**Calculated formation energy, shear modulus and transverse speed of sound of crystals of space group Amm2**

The table below lists the formation energy, shear modulus and transverse speed of sound of 10 crystals of space group Amm2, as calculated with PET-OMat-S in UPET.

```
crystal       formation energy (eV/atom)  shear modulus (GPa)  transverse speed of sound (km/s)
Ag2HgSnSe2S2                      -0.235                 14.6                             1.588
CoPd5Ge3                          -0.449                 39.9                             1.994
GdYGe2                            -0.866                 46.9                             2.603
Mg6AgSb                           -0.093                 10.1                             1.699
Mg7PbTe2Se6                       -1.032                  9.5                             1.582
Co9Pd                              0.022                 85.3                             3.021
Fe4Co2NiPt                        -0.039                 48.1                             2.170
Zn2Cd2TeSeS2                      -0.602                 20.6                             2.038
Hf4TiCrC2N4                       -1.307                154.7                             3.763
B8SbAsP6                          -0.221                130.4                             5.838
```

For these crystals, formation energy and transverse speed of sound appear to vary independently of each other.